## A computational survey of defect formation energy and maximum atomic spin moment in point defects in crystals that contain aluminium

For 8 point defects in crystals that contain aluminium, the table lists the defect formation energy and maximum atomic spin moment as computed with PBE. I ran all calculations in SIESTA.

```
crystal    crystal structure                                     defect  defect formation energy (eV)  max. spin moment of an atom (μB)
MnAl4Cu                 I422        Mn-on-Al antisite, cell of 24 atoms                           0.8                              3.57
Li2VAlO4                P2/m           H interstitial, cell of 33 atoms                           1.5                              2.08
AlGaInN3                Pmm2               Ga vacancy, cell of 23 atoms                           7.0                              0.71
AlBN2                     Cm  B vacancy (site 1 of 2), cell of 31 atoms                           7.8                              0.76
Sr2TaAlO6              Fm-3m        Sr-on-Ta antisite, cell of 40 atoms                          10.8                              0.30
AlInO3                  C2/m               Al vacancy, cell of 29 atoms                          11.8                              0.72
LaAlO3                I4/mcm               Al vacancy, cell of 39 atoms                          11.8                              0.22
LaYAl2O6                 R32                Y vacancy, cell of 39 atoms                          11.9                              0.32
```

The Y vacancy in LaYAl2O6 shows the highest defect formation energy in the table, 11.9 eV, while the Mn-on-Al antisite in MnAl4Cu shows the lowest, 0.8 eV. In general, the maximum atomic spin moment is smaller where the defect formation energy is higher, although the trend is not strict. An exception is found for the Al vacancy in AlInO3 and the Sr-on-Ta antisite in Sr2TaAlO6: the defect formation energy of the Al vacancy in AlInO3 is higher (11.8 eV against 10.8 eV), yet its maximum atomic spin moment is larger (0.72 μB against 0.30 μB). I find a mean defect formation energy of 9.6 eV for the 5 crystals that contain oxygen, and of 5.2 eV for all others. The energies I report are for neutral defects, where the exchanged atoms come from or go to the pure elements.